Maximum gap near the Fermi level and change in volume per atom of point defects in crystals that contain tungsten

The maximum gap near the Fermi level and change in volume per atom of 10 point defects in crystals that contain tungsten were calculated with PBE in VASP 6.6.1 and are tabulated below.

<table>
<tr><th>crystal</th><th>crystal structure</th><th>defect</th><th>max. gap near the Fermi level (eV)</th><th>change in volume (%)</th></tr>
<tr><td>W3MoO12</td><td>P4</td><td>Nb-doped, cell of 32 atoms</td><td>0.25</td><td>2.7</td></tr>
<tr><td>WMoO6</td><td>P4mm</td><td>8.33% H</td><td>0.41</td><td>-0.6</td></tr>
<tr><td>WO3</td><td>Cmcm</td><td>4.17% F</td><td>0.70</td><td>-1.5</td></tr>
<tr><td>TiWBi2O8</td><td>C2</td><td>12.5% N</td><td>1.17</td><td>3.0</td></tr>
<tr><td>ZnWO4</td><td>P2/c</td><td>Cu-doped, cell of 24 atoms</td><td>1.64</td><td>0.0</td></tr>
<tr><td>HgWTeO6</td><td>P-42_1m</td><td>Bi-doped, cell of 36 atoms</td><td>2.21</td><td>0.0</td></tr>
<tr><td>MgZnW2O8</td><td>P2</td><td>N-doped, cell of 24 atoms</td><td>2.22</td><td>0.9</td></tr>
<tr><td>Li2TiWO6</td><td>R3</td><td>V-doped, cell of 40 atoms</td><td>2.65</td><td>-0.5</td></tr>
<tr><td>Li2HfWO6</td><td>R3</td><td>Nb-doped, cell of 40 atoms</td><td>2.72</td><td>-0.3</td></tr>
<tr><td>Ba2MgWO6</td><td>Fm-3m</td><td>Nb-doped, cell of 40 atoms</td><td>2.88</td><td>0.7</td></tr>
</table>

No consistent connection between maximum gap near the Fermi level and change in volume per atom appears in the table. The largest change in volume per atom, 3.0 %, belongs to TiWBi2O8 with 12.5% N, the smallest, -1.5 %, to WO3 with 4.17% F.